The formation energy, mean nearest-neighbour distance and band gap of crystals of space group Immm that contain oxygen

Using the unnamed code and r2SCAN, I worked out the formation energy, mean nearest-neighbour distance and band gap of 7 crystals of space group Immm that contain oxygen. The results are gathered in the table. Unlike the other values, the mean atomic mass comes straight from the chemical formula.

| crystal | formation energy (eV/atom) | mean nearest-neighbour distance (Å) | band gap (eV) | mean atomic mass (u) |
|---|---|---|---|---|
| Zr4TiO10 | -3.540 | 2.15 | 2.242 | 38 |
| La2TaN3O | -2.025 | 2.15 | 0.670 | 74 |
| Y2TaN3O | -1.971 | 2.06 | 0.581 | 60 |
| Sc2TaN3O | -1.717 | 1.94 | 0.437 | 47 |
| Y2TaAs3O | -1.486 | 2.47 | 0.000 | 86 |
| W3SnO8 | -1.875 | 2.00 | 0.000 | 67 |
| Ir3SiO8 | -1.347 | 1.86 | 0.000 | 61 |

The formation energy and the band gap largely move against each other: the higher the one, the smaller the other, as a rule. The tendency does not hold for Sc2TaN3O compared with W3SnO8. Although the formation energy of Sc2TaN3O is higher (-1.717 eV/atom against -1.875 eV/atom), its band gap, 0.437 eV, is larger than the 0.000 eV of W3SnO8. Here only one element changes, going down a group, and the band gap climbs at each step: Sc2TaN3O 0.437 eV, Y2TaN3O 0.581 eV, La2TaN3O 0.670 eV.